Computed values of volume per atom and density for crystals of two elements

For 12 crystals of two elements, the volume per atom and density were obtained from RPBE+D3(BJ) calculations carried out with VASP 6.6.1, and the results are collected in the following table.

| crystal | volume per atom (Å³) | density (g/cm³) |
|---|---|---|
| CaCl2 (rutile) | 26.2 | 2.35 |
| LiF (CsCl type) | 7.1 | 3.03 |
| Al2O3 (R-3) | 8.6 | 3.95 |
| BAs (Pmmm) | 13.7 | 5.20 |
| GaF (CsCl type) | 13.9 | 5.31 |
| TaF3 (ReO3 type) | 17.3 | 5.72 |
| AlNi (CsCl type) | 10.4 | 6.87 |
| SnO2 (P4_2/mnm) | 11.9 | 7.02 |
| MoSi2 (I4/mmm) | 11.6 | 7.23 |
| MoSi2 (P6_222) | 11.6 | 7.25 |
| AlNi3 (Cu3Au type) | 9.8 | 8.56 |
| Ta2N (CdI2 type) | 11.9 | 17.43 |

At the upper end of the range of volumes per atom stands CaCl2 with 26.2 Å³, and at the lower end LiF with 7.1 Å³. The density and the volume per atom show no evident connection across these crystals. Density may be written as mean atomic mass divided by volume per atom, where a mass in u and a volume in Å³ give g/cm³ after multiplication by 1.6605. Those 3 crystals in the table that contain aluminium average 9.6 Å³ in volume per atom, while the others average 13.9 Å³.